## Crystals of four elements: computed formation energy, volume per atom and minimum direct gap

Listed below are the formation energy, volume per atom and minimum direct gap of 14 crystals of four elements. The values were calculated with VASP 6.6.1 at the MS2 level.

| crystal | structure | formation energy (eV/atom) | volume per atom (Å³) | minimum direct gap (eV) |
|---|---|---|---|---|
| Sr2HfSnO6 | C2/m | −3.032 | 13.432 | 4.60 |
| HfSi2SnO8 | I-4m2 | −2.828 | 10.628 | 3.46 |
| Y2ScAl2N5 | R3m | −1.363 | 14.182 | 2.70 |
| NaLaTi2O6 | I-42m | −3.230 | 11.519 | 2.47 |
| ScNbPb2O6 | Pmm2 | −2.380 | 13.849 | 2.33 |
| K3NaW2O6 | P-3 | −1.774 | 20.491 | 2.25 |
| SiGe2SnO8 | C2/m | −2.042 | 9.663 | 2.19 |
| Al3InAsP3 | Pmm2 | −0.572 | 22.226 | 1.87 |
| NbAlPb2O6 | Pmm2 | −2.244 | 12.301 | 1.83 |
| Sc3AlInN5 | Cm | −1.388 | 11.080 | 1.81 |
| YSc3AlN5 | Cm | −1.752 | 11.528 | 1.55 |
| YScAlN3 | C2/m | −1.524 | 11.725 | 0.77 |
| HgPb5Te3S3 | P3m1 | −0.173 | 37.215 | 0.73 |
| Al2InSb2As | P3m1 | −0.208 | 28.798 | 0.23 |

A broad inverse correlation between minimum direct gap and formation energy is observed, with a larger minimum direct gap mostly going together with a lower formation energy. This tendency is not followed by Y2ScAl2N5 and NbAlPb2O6. Although the minimum direct gap of Y2ScAl2N5 is larger (2.70 eV against 1.83 eV), its formation energy of −1.363 eV/atom is higher than the −2.244 eV/atom of NbAlPb2O6. The highest formation energy is found for HgPb5Te3S3 (−0.173 eV/atom), the lowest for NaLaTi2O6 (−3.230 eV/atom). A mean formation energy of −2.504 eV/atom is found for the 7 crystals that contain oxygen, and of −0.997 eV/atom for the others. No conclusion on whether each of these crystals can be made is drawn from these calculations. Some of them exist only as models.